## Tin-doped crystals that contain nitrogen: substitution energy, maximum gap near the Fermi level and change in volume per atom

Here are substitution energy, maximum gap near the Fermi level and change in volume per atom for 14 tin-doped crystals that contain nitrogen. All values come from PBEsol calculations run in the unnamed code.

\begin{tabular}{lrrrrr}
\hline
crystal & crystal structure & defect & substitution energy (eV) & max. gap near the Fermi level (eV) & change in volume (\%) \\
\hline
Li2PNO2 & Cmc2\_1 & Sn-doped, cell of 36 atoms & 6.4 & 4.2 & 5.6 \\
ZnSiN2 & Pna2\_1 & Sn-doped, cell of 32 atoms & 4.0 & 2.8 & 3.5 \\
Zn2PN3 & Cmc2\_1 & Sn-doped, cell of 36 atoms & 4.7 & 2.2 & 4.0 \\
ZnGeN2 & Pna2\_1 & Sn-doped, cell of 32 atoms & 1.2 & 1.5 & 2.2 \\
Al2GaInN4 & P-42m & Sn-doped, +1\% biaxial strain in the (001) plane, cell of 32 atoms & 2.4 & 1.5 & 2.0 \\
Mg2TaN3 & C2/m & Sn-doped, cell of 36 atoms & 5.6 & 1.4 & 1.1 \\
Ta3N5 & Cmcm & Sn-doped, cell of 48 atoms & 5.6 & 1.3 & 0.7 \\
Y2ScInN4 & C2/m & Sn-doped, cell of 32 atoms & 0.5 & 0.9 & -0.5 \\
YSc4InN6 & Cm & Sn-doped, cell of 24 atoms & 5.1 & 0.8 & 0.6 \\
Sc2InN3 & P-3m1 & Sn-doped, cell of 48 atoms & 0.2 & 0.7 & -0.2 \\
YSc2InN4 & I-4m2 & Sn-doped, −0.75\% biaxial strain in the (001) plane, cell of 40 atoms & 0.6 & 0.7 & -0.3 \\
Sc5GaN6 & C2/m & Sn-doped, cell of 24 atoms & 5.1 & 0.6 & 0.4 \\
Y2ScGaN4 & R3m & Sn-doped, cell of 32 atoms & 0.5 & 0.4 & 1.1 \\
Y3InN4 & I4/mmm & Sn-doped, cell of 32 atoms & 0.4 & 0.3 & 0.4 \\
\hline
\end{tabular}

Roughly speaking, maximum gap near the Fermi level follows change in volume per atom: a larger change in volume per atom mostly goes with a larger maximum gap near the Fermi level. Compare Sn-doped Y2ScGaN4 with Sn-doped Y2ScInN4: change in volume per atom is 1.1 % and -0.5 %, maximum gap near the Fermi level is 0.4 eV and 0.9 eV. So Sn-doped Y2ScGaN4 has the larger change in volume per atom but the smaller maximum gap near the Fermi level. Sn-doped Y3InN4 and Sn-doped YSc2InN4 are another exception: Sn-doped Y3InN4 has the larger change in volume per atom (0.4 % against -0.3 %), yet its maximum gap near the Fermi level is smaller than that of Sn-doped YSc2InN4 (0.3 eV against 0.7 eV). Splitting the table: the 6 crystals that contain scandium average 0.7 eV in maximum gap near the Fermi level, the rest 1.9 eV. Sn-doped Li2PNO2 comes out with the largest maximum gap near the Fermi level, 4.2 eV. The smallest maximum gap near the Fermi level belongs to Sn-doped Y3InN4, at 0.3 eV.

Defect energies are for neutral defects, with atoms exchanged with the pure elements.